A table of band gaps for crystals of four elements

We report the band gaps of 10 crystals of four elements, calculated at the PW91 level with SIESTA. All structures had been relaxed with PBE before these calculations. The mean atomic mass is not a calculated result but follows directly from the formula.

| crystal | structure | mean atomic mass (u) | band gap (eV) |
|---|---|---|---|
| CuAgAu2Sn2 | Immm | 134 | 0.00 |
| Zr2HfTiN4 | Pmm2 | 58 | 0.00 |
| Ti2WSiC2 | P6_3mc | 55 | 0.00 |
| TaNbSiC | P4/mmm | 78 | 0.00 |
| Al2GaInN4 | Pm | 37 | 1.69 |
| RbLaZr2O6 | Amm2 | 50 | 3.12 |
| SrZrAl2O6 | R32 | 33 | 3.48 |
| LaScAl2O6 | P-3m1 | 33 | 3.50 |
| Sc2CdSi2O8 | P-3c1 | 30 | 3.69 |
| MgSc6HfO12 | C2 | 33 | 3.88 |

On average, the band gap is 3.53 eV for the 5 crystals that contain oxygen and 0.34 eV for the others. The band gap and the mean atomic mass broadly move in opposite directions: where the band gap is larger, the mean atomic mass is mostly lower. RbLaZr2O6 and Al2GaInN4 go against this trend: RbLaZr2O6 has the larger band gap of the two (3.12 eV against 1.69 eV), yet its mean atomic mass is higher (50 u against 37 u).

With PW91, calculated band gaps tend to come out smaller than measured values.